This table records the calculated elastic constant C33, Young's modulus, lattice parameter a and elastic constant C13 for 13 crystals of space group P3m1 that contain boron. All calculations were done with SevenNet-l3i5 in SevenNet 0.13.0.

```json
[
  {"crystal": "Al2BSb2As", "C33 (GPa)": 119.21, "Young's modulus (GPa)": 43.9, "a (Å)": 3.99, "C13 (GPa)": 50.2},
  {"crystal": "AlBBiAs", "C33 (GPa)": 140.62, "Young's modulus (GPa)": 68.7, "a (Å)": 3.99, "C13 (GPa)": 29.4},
  {"crystal": "GaInBAs3", "C33 (GPa)": 133.68, "Young's modulus (GPa)": 53.2, "a (Å)": 3.93, "C13 (GPa)": 38.4},
  {"crystal": "GaB2SbP2", "C33 (GPa)": 232.54, "Young's modulus (GPa)": 136.6, "a (Å)": 3.57, "C13 (GPa)": 47.4},
  {"crystal": "LiBSe2", "C33 (GPa)": 102.30, "Young's modulus (GPa)": 35.9, "a (Å)": 3.55, "C13 (GPa)": 22.6},
  {"crystal": "AlB2SbP2", "C33 (GPa)": 240.72, "Young's modulus (GPa)": 140.1, "a (Å)": 3.54, "C13 (GPa)": 39.1},
  {"crystal": "AlB2As3", "C33 (GPa)": 201.02, "Young's modulus (GPa)": 99.6, "a (Å)": 3.52, "C13 (GPa)": 47.5},
  {"crystal": "GaB2As3", "C33 (GPa)": 186.41, "Young's modulus (GPa)": 104.8, "a (Å)": 3.51, "C13 (GPa)": 59.8},
  {"crystal": "GaBAsN", "C33 (GPa)": 188.09, "Young's modulus (GPa)": 101.3, "a (Å)": 3.28, "C13 (GPa)": 48.2},
  {"crystal": "CrW3B8", "C33 (GPa)": 533.11, "Young's modulus (GPa)": 329.5, "a (Å)": 3.00, "C13 (GPa)": 230.7},
  {"crystal": "FeW3B8", "C33 (GPa)": 605.42, "Young's modulus (GPa)": 296.7, "a (Å)": 3.00, "C13 (GPa)": 220.0},
  {"crystal": "Al2GaB3N6", "C33 (GPa)": 521.18, "Young's modulus (GPa)": 181.8, "a (Å)": 2.88, "C13 (GPa)": 106.6},
  {"crystal": "InB3N4", "C33 (GPa)": 647.31, "Young's modulus (GPa)": 310.0, "a (Å)": 2.74, "C13 (GPa)": 115.2}
]
```

- A larger lattice parameter a tended to go with a lower elastic constant C33 in this set.
- Comparing AlBBiAs with LiBSe2 went against the tendency: the lattice parameter a of AlBBiAs was larger (3.99 Å against 3.55 Å), yet its elastic constant C33 was higher (140.62 GPa against 102.30 GPa).
- Averaged over the 3 crystals that contain nitrogen, the lattice parameter a was 2.97 Å. For the other crystals, the mean was 3.56 Å.